## Computed electron affinity, band gap and ionisation energy for films that contain cadmium

The table below lists the electron affinity, band gap and ionisation energy of 11 films that contain cadmium, calculated with PBE0@PBE in GPAW 26.7.0. Before these calculations, all structures were relaxed with PBE.

```
crystal            crystal structure    film  electron affinity (eV)  band gap (eV)  ionisation energy (eV)
ZnCdSe2(11-20)                  P3m1   6.3 Å                   3.449            3.4                     6.9
CdTe(110)                zinc blende  11.7 Å                   3.533            2.6                     6.1
CdF2(111)                   fluorite  12.7 Å                   4.546            5.9                    10.4
CdS(11-20)                  wurtzite   4.2 Å                   3.246            4.0                     7.2
Zn2CdSe3(010)                   Imm2   6.2 Å                   3.554            3.2                     6.8
CdSn2O3(100)                    C2/m   9.1 Å                   2.381            3.0                     5.4
Zn3CdSe2S2(11-20)               P3m1  10.0 Å                   3.459            3.3                     6.8
Mg2CdO3(010)                    Immm   4.5 Å                   2.787            3.8                     6.6
Cd2As2O7(110)                   C2/m  11.1 Å                   4.719            4.3                     9.0
ZnCd2Te2S(010)                    Cm   8.8 Å                   3.401            3.1                     6.5
CaCdF4(101)                   P4/mmm  12.7 Å                   3.104            7.0                    10.1
```

In general, a higher ionisation energy goes with a larger band gap, although the trend is not strict. The trend does not hold for Zn2CdSe3(010) and Mg2CdO3(010). Although the ionisation energy of Zn2CdSe3(010) is higher, at 6.8 eV compared with 6.6 eV, its band gap is smaller: 3.2 eV against 3.8 eV. Of all entries, CaCdF4(101) shows the largest band gap and CdTe(110) the smallest, with values of 7.0 eV and 2.6 eV.